The following table contains calculated values: the outward shift of the neighbours and maximum shift of a host atom of 19 point defects in crystals that contain antimony, obtained with PBE in GPAW.

| crystal | crystal structure | defect | mean outward shift of neighbours (Å) | max. shift of a host atom (Å) |
|---|---|---|---|---|
| Al2Ga2SbAs3 | R3m | Al-on-Ga antisite (next to 4 As), cell of 32 atoms | -0.01 | 0.017 |
| BaPtSb | P-6m2 | Pt vacancy, cell of 23 atoms | 0.02 | 0.020 |
| Bi3SbTe6 | – | Sb-on-Bi antisite (site 1 of 3), sheet, cell of 20 atoms | -0.06 | 0.083 |
| GeSb2Te3Se | – | Ge-on-Se antisite, sheet, cell of 28 atoms | -0.09 | 0.114 |
| Ga4SbAs3 | R3m | As-on-Sb antisite, cell of 32 atoms | -0.11 | 0.124 |
| AlIn2Sb3 | I-4m2 | Al-on-In antisite, cell of 30 atoms | -0.13 | 0.133 |
| Ga3SbAs2 | P3m1 | As-on-Sb antisite (site 2 of 2), cell of 36 atoms | -0.13 | 0.133 |
| Al4SbP3 | R3m | Al vacancy (site 4 of 4), cell of 31 atoms | -0.06 | 0.173 |
| SnBiSbTe4 | – | Sb vacancy, sheet, cell of 27 atoms | 0.04 | 0.186 |
| Ge2Sb2Te5 | Cm | Te vacancy (site 4 of 5), cell of 35 atoms | 0.15 | 0.210 |
| Al2In4Sb3As3 | Cm | Sb-on-Al antisite (next to 3 As and 1 Sb), cell of 24 atoms | 0.20 | 0.257 |
| BiSb3Te4Se2 | – | Se vacancy (next to 1 Bi and 5 Sb), sheet, cell of 19 atoms | -0.10 | 0.297 |
| Al2GaSb2As | Cm | Al vacancy (site 1 of 4), cell of 23 atoms | -0.28 | 0.364 |
| AlGaSbAs | R3m | Ga vacancy, +0.8% biaxial strain in the (0001) plane, cell of 27 atoms | -0.34 | 0.420 |
| InBi2SbTe6 | – | Te vacancy (next to 2 Bi and 1 In), sheet, cell of 19 atoms | 0.03 | 0.538 |
| AlGa3In2Sb6 | P3m1 | In vacancy (site 1 of 2), cell of 35 atoms | -0.48 | 0.545 |
| Al3Ga3SbAs5 | Cm | As vacancy (site 2 of 5), cell of 23 atoms | -0.07 | 0.580 |
| AlGa2Sb2As | Cm | As vacancy (site 2 of 2), cell of 35 atoms | -0.10 | 0.632 |
| Sb4Te5Se | – | Se-on-Sb antisite (next to 1 Se and 5 Te), sheet, cell of 20 atoms | 0.11 | 0.776 |

The maximum shift of a host atom is largest for the Se-on-Sb antisite in Sb4Te5Se, at 0.776 Å, and smallest for the Al-on-Ga antisite in Al2Ga2SbAs3, at 0.017 Å. No clear connection between the outward shift of the neighbours and the maximum shift of a host atom can be seen among these crystals.